## Calculated maximum zone-centre phonon frequency without LO shift and bulk modulus of crystals that contain molybdenum

This table holds calculated maximum zone-centre phonon frequency without LO shift and bulk modulus of 13 crystals that contain molybdenum. Method: PET-OMAD-S, program: UPET.

```
crystal            max. phonon at Γ, no LO shift (cm⁻¹)  bulk modulus (GPa)
TaMo3N4 (P2/m)                                      608               339.9
Pt2Ir2WMo3 (Pmm2)                                   241               307.4
PtWMo2 (P4/mmm)                                     221               306.3
Hf2TiMoN4 (R3m)                                     581               248.2
AgMo3 (P2/m)                                        243               220.0
TaWMoP3 (P3m1)                                      432               218.3
Ag2Mo3 (C2/m)                                       215               210.3
NbMoSi (P-62m)                                      453               203.0
Ta2Mo (CdI2 type)                                   194               201.6
W3MoSi5Ge3 (P4mm)                                   423               199.3
WMoSi2Ge2 (Cmmm)                                    375               194.6
TiNbMo2 (Imm2)                                      271               183.1
In6MoO12 (R-3)                                      764               157.7
```

- The maximum zone-centre phonon frequency without LO shift does not follow the bulk modulus in any clear way here.
- NbMoSi and Ta2Mo match in bulk modulus (203.0 GPa against 201.6 GPa) but not in maximum zone-centre phonon frequency without LO shift (453 cm⁻¹ against 194 cm⁻¹).
- TaMo3N4 has the highest bulk modulus in the table, 339.9 GPa, and In6MoO12 the lowest, 157.7 GPa.